Computed band gaps of crystals of two elements

Using VASP with HSE06, we calculated the band gaps of 10 crystals of two elements, and the results are collected in the table. All crystal structures had been relaxed with PBE+D3(BJ) before these calculations. Values of mean atomic mass follow from the formula alone.

```json
[
  {"crystal": "BeCl2", "structure": "Ibam", "band gap (eV)": 7.904, "mean atomic mass (u)": 26.6},
  {"crystal": "GeS2", "structure": "Fdd2", "band gap (eV)": 3.484, "mean atomic mass (u)": 45.6},
  {"crystal": "BiI", "structure": "C2/m", "band gap (eV)": 1.029, "mean atomic mass (u)": 167.9},
  {"crystal": "CdO", "structure": "zinc blende", "band gap (eV)": 0.999, "mean atomic mass (u)": 64.2},
  {"crystal": "HfS2", "structure": "P6_3mc", "band gap (eV)": 1.737, "mean atomic mass (u)": 80.9},
  {"crystal": "TiTe2", "structure": "CdI2 type", "band gap (eV)": 0.000, "mean atomic mass (u)": 101.0},
  {"crystal": "CdSe", "structure": "wurtzite", "band gap (eV)": 1.594, "mean atomic mass (u)": 95.7},
  {"crystal": "SeF4", "structure": "P2_12_12_1", "band gap (eV)": 5.508, "mean atomic mass (u)": 31.0},
  {"crystal": "ZnSe", "structure": "zinc blende", "band gap (eV)": 2.444, "mean atomic mass (u)": 72.2},
  {"crystal": "RuSe2", "structure": "Pnnm", "band gap (eV)": 1.376, "mean atomic mass (u)": 86.3}
]
```

Across the table, mean atomic mass mostly falls as band gap increases, so a larger band gap tends to mean a lower mean atomic mass. Consider CdSe and CdO. Although the band gap of CdSe is larger (1.594 eV against 0.999 eV), its mean atomic mass is higher: 95.7 u against 64.2 u.